This table gathers 9 crystals that contain tellurium and gives the effective electron mass and isotopically pure lattice thermal conductivity at 300 K of each, as r2SCAN predicts them in the unnamed code.

| crystal | structure | electron mass (mₑ) | lattice thermal conductivity at 300 K, single isotopes (W/(m K)) |
|---|---|---|---|
| MgZn5Te6 | Pmm2 | 0.128 | 13.6 |
| Zn3Te2S | P3m1 | 0.161 | 7.5 |
| Mg2Zn2CdTe5 | I-4m2 | 0.151 | 6.6 |
| ZnCd2Te3 | Imm2 | 0.096 | 5.3 |
| Zn3CdTe2Se2 | P3m1 | 0.110 | 4.7 |
| Cd5Te4Se | R3m | 0.096 | 4.4 |
| Cd5Te2Se2S | R3m | 0.093 | 4.1 |
| ZnCdHgTe3 | Imm2 | 0.057 | 1.5 |
| AlAgHg2Te4 | I-42m | 0.052 | 0.9 |

The isotopically pure lattice thermal conductivity at 300 K ranges from 0.9 W/(m K) for AlAgHg2Te4 up to 13.6 W/(m K) for MgZn5Te6. Crystals with a higher isotopically pure lattice thermal conductivity at 300 K mostly have a larger effective electron mass as well. With an isotopically pure lattice thermal conductivity at 300 K of 13.6 W/(m K), MgZn5Te6 outranks Zn3Te2S at 7.5 W/(m K). Its effective electron mass, however, comes out smaller: 0.128 mₑ for MgZn5Te6 against 0.161 mₑ for Zn3Te2S. Split the table in two: 6 crystals contain zinc and average an isotopically pure lattice thermal conductivity at 300 K of 6.5 W/(m K), and the remaining ones average 3.1 W/(m K).